# Computed values of mean nearest-neighbour distance, work function and surface energy for films that contain vanadium

The table below lists the mean nearest-neighbour distance, work function and surface energy of 18 films that contain vanadium, as calculated with PBEsol in GPAW.

```
crystal,crystal structure,film,mean nearest-neighbour distance (Å),work function (eV),surface energy (J/m²)
VO2(001),rutile,7.0 Å,1.8247,4.715,1.45
VCr2O6(001),P4_2/mnm,17.1 Å,1.8379,4.522,1.54
VReB4(11-20),P-6m2,7.1 Å,1.8599,4.577,3.66
TaVC2(10-10),R-3m,5.3 Å,1.9643,4.334,3.64
VC(001),rock salt,8.2 Å,1.9854,4.268,1.49
TaVC(11-20),P3m1,6.0 Å,2.0152,3.643,3.73
TiTa2VC4(010),C2/m,6.1 Å,2.0506,4.242,3.68
VGe2B(11-20),P3m1,5.4 Å,2.0663,4.447,0.79
V2SeS(100),Pmmn,6.4 Å,2.2883,4.393,1.12
VPtSi(10-10),P6_3/mmc,3.6 Å,2.4612,4.937,2.08
VAl(11-20),WC type,4.1 Å,2.4843,4.111,1.96
TiVSi2(100),Immm,3.4 Å,2.5006,3.751,2.08
VW2Si6(010),Immm,7.8 Å,2.5158,4.391,2.64
VPt3(100),I4/mmm,3.8 Å,2.5275,5.446,2.49
KVSe2(001),C2/c,10.4 Å,2.5432,3.880,0.76
V2W3(110),C2/m,12.3 Å,2.5525,4.505,3.57
VW(010),Cmmm,11.0 Å,2.6132,4.888,3.18
VAl3(100),I4/mmm,5.6 Å,2.6452,4.480,2.08
```

Of the crystals listed, VPt3(100) has the largest work function (5.446 eV), while TaVC(11-20) has the smallest work function (3.643 eV). The work function and the mean nearest-neighbour distance appear to vary independently of each other in this set.